# Computed band gap and mean nearest-neighbour distance of crystals that contain arsenic

Here are band gap and mean nearest-neighbour distance for 9 crystals that contain arsenic. The calculations used RPBE and were carried out in VASP 6.6.1.

| crystal | band gap (eV) | mean nearest-neighbour distance (Å) |
|---|---|---|
| TaAs2 (P6_222) | 0.000 | 2.83 |
| In2SbAs (R3m) | 0.000 | 2.76 |
| NbAs (I4_1md) | 0.000 | 2.65 |
| Ga2SbAs (R3m) | 0.000 | 2.57 |
| Al2SbAs (R3m) | 0.378 | 2.56 |
| AlInAs2 (R3m) | 0.319 | 2.55 |
| Al3As2P (I-4m2) | 1.605 | 2.46 |
| AlBAs2 (P3m1) | 0.224 | 2.22 |
| B2SbAs (R3m) | 0.767 | 2.15 |

The band gaps mostly run against the mean nearest-neighbour distances. A crystal with a larger mean nearest-neighbour distance usually has a smaller band gap. Al2SbAs and AlBAs2 run against this tendency. The mean nearest-neighbour distance of Al2SbAs is larger, at 2.56 Å against 2.22 Å. Yet its band gap is larger, at 0.378 eV against 0.224 eV. The mean nearest-neighbour distance ranges from 2.15 Å for B2SbAs to 2.83 Å for TaAs2.